**Single layers: work function, density of states near the Fermi level and mean nearest-neighbour distance from calculations**

The table below lists 13 single layers with their work function, density of states near the Fermi level and mean nearest-neighbour distance. All of these values come from LDA calculations run in SIESTA.

```
crystal    work function (eV)  DOS within 0.2 eV of the Fermi level (states/eV per atom)  mean nearest-neighbour distance (Å)
ReWTe4                  4.464                                                      0.332                               2.6953
NbCrTe4                 4.803                                                      0.507                               2.6915
SiSnTe                  5.088                                                      0.422                               2.8837
HfTaSe4                 5.138                                                      0.388                               2.5966
NiSe                    5.198                                                      1.393                               2.3457
CuO                     5.307                                                      0.453                               1.9171
NbSnSe2S2               5.723                                                      0.402                               2.5129
TiS2                    5.938                                                      0.184                               2.3916
HfTaSn2S8               5.989                                                      0.140                               2.4954
Ta2PbS6                 6.118                                                      0.293                               2.4941
Bi3N4                   6.540                                                      0.560                               2.3296
IrMoO4                  6.723                                                      0.432                               2.0086
TaNbO4                  7.172                                                      0.519                               2.0138
```

The work function is largest for TaNbO4 (7.172 eV) and smallest for ReWTe4 (4.464 eV). Roughly speaking, the crystals with the larger work function are the ones with the smaller mean nearest-neighbour distance, though there are exceptions. Not every pair fits. For Ta2PbS6 the work function is 6.118 eV and for CuO it is 5.307 eV, so Ta2PbS6 is ahead there. Its mean nearest-neighbour distance, however, is larger: 2.4941 Å for Ta2PbS6, 1.9171 Å for CuO. The 3 crystals that contain tellurium have a mean work function of 4.785 eV. For the rest, the mean is 5.985 eV.